### Table of band gap and ionisation energy for films that contain silicon

The table lists the band gap and ionisation energy of 13 films that contain silicon. All values were calculated with HSE06 in VASP. The crystal structures were relaxed with PBEsol before these calculations.

```
crystal          crystal structure                              film  band gap (eV)  ionisation energy (eV)
TiSiO4(001)                   P2_1                             4.8 Å          2.208                   7.168
Si3H(111)                        –   9 Å, H-capped, H at the surface          1.789                   5.226
Si3Cl(111)                       –  9 Å, H-capped, Cl at the surface          1.620                   6.177
Sc2TiSiO7(010)                  Cm                             4.3 Å          4.847                   6.355
SiGe3Sn2(010)                   Cm                   8.4 Å, H-capped          1.678                   4.910
SiC(110)               zinc blende                  15.4 Å, H-capped          2.601                   5.712
Si3SO5(110)                      –            11 Å, S at the surface          4.313                   7.887
SiO2(100)                 P4_12_12                             5.0 Å          7.530                   9.918
TiSiC2(11-20)                  R3m                             6.3 Å          1.577                   4.656
Si3Ge2Sn(11-20)               P3m1                   6.0 Å, H-capped          2.120                   5.175
PdRuSi2(001)                  P2_1                             4.7 Å          0.554                   5.102
AlInSi2O7(001)                   –            9 Å, In at the surface          3.532                   5.982
SnSiO4(010)                 P2_1/c                             4.6 Å          3.723                   9.170
```

The band gap is largest for SiO2(100) and smallest for PdRuSi2(001). The values are 7.530 eV and 0.554 eV. Crystals with a larger band gap mostly have a higher ionisation energy as well. There are exceptions. Si3Ge2Sn(11-20) is an exception. Its band gap is larger than that of Si3Cl(111) (2.120 eV against 1.620 eV). Yet its ionisation energy is lower: 5.175 eV against 6.177 eV. For the 6 crystals that contain oxygen, the band gap averages 4.359 eV. For the remaining crystals it averages 1.706 eV.